Here we list gap between filled and empty levels, maximum shift of a host atom and defect formation energy for 14 point defects in crystals that contain sulfur. The calculations used r2SCAN+D3(BJ) and were run in VASP 6.6.1.

| crystal | crystal structure | defect | gap between filled and empty levels (eV) | max. shift of a host atom (Å) | defect formation energy (eV) |
|---|---|---|---|---|---|
| HfSnS4 | P3m1 | Hf-on-Sn antisite, cell of 24 atoms | 0.92 | 0.016 | −3.4 |
| Ga3InTe2S2 | P3m1 | S-on-Te antisite (site 1 of 2), cell of 32 atoms | 0.42 | 0.109 | −0.8 |
| Ga4Se3S | P3m1 | S-on-Se antisite (site 4 of 6), cell of 48 atoms | 1.44 | 0.049 | −0.3 |
| GaInS2 | P6_3mc | Ga-on-In antisite, cell of 32 atoms | 1.52 | 0.173 | −0.3 |
| PtSnSe2S2 | P2/m | Pt-on-Se antisite, cell of 24 atoms | 1.01 | 0.271 | 1.6 |
| Mo2TeSeS2 | P3m1 | Te vacancy, cell of 23 atoms | 0.00 | 0.084 | 1.9 |
| HfPtSe2S2 | Pm | S-on-Pt antisite, cell of 24 atoms | 0.84 | 0.295 | 2.3 |
| Sn4SeS7 | Cm | Se-on-Sn antisite (site 3 of 4), cell of 24 atoms | 1.27 | 0.024 | 2.7 |
| W2SeS3 | P-3m1 | Se vacancy, cell of 35 atoms | 0.42 | 0.077 | 2.8 |
| Ga2SeS | R3m | S vacancy, cell of 27 atoms | 0.93 | 0.245 | 3.6 |
| WSeS | P-6m2 | S vacancy (site 2 of 2), cell of 47 atoms | 0.40 | 0.042 | 3.8 |
| Mo4TeSeS6 | Cm | S-on-Mo antisite (site 4 of 4), cell of 24 atoms | 0.06 | 0.364 | 5.4 |
| W4Se3S5 | Cm | W vacancy (site 1 of 4), cell of 23 atoms | 0.05 | 0.413 | 5.6 |
| WMoS4 | P-6m2 | Mo vacancy, cell of 23 atoms | 0.00 | 0.043 | 7.2 |

The maximum shift of a host atom is largest for the W vacancy in W4Se3S5 and smallest for the Hf-on-Sn antisite in HfSnS4. The values are 0.413 Å and 0.016 Å. The maximum shift of a host atom does not follow the defect formation energy in any clear way in these data. Defect energies refer to neutral defects. Any atom added or removed comes from or goes to its pure element.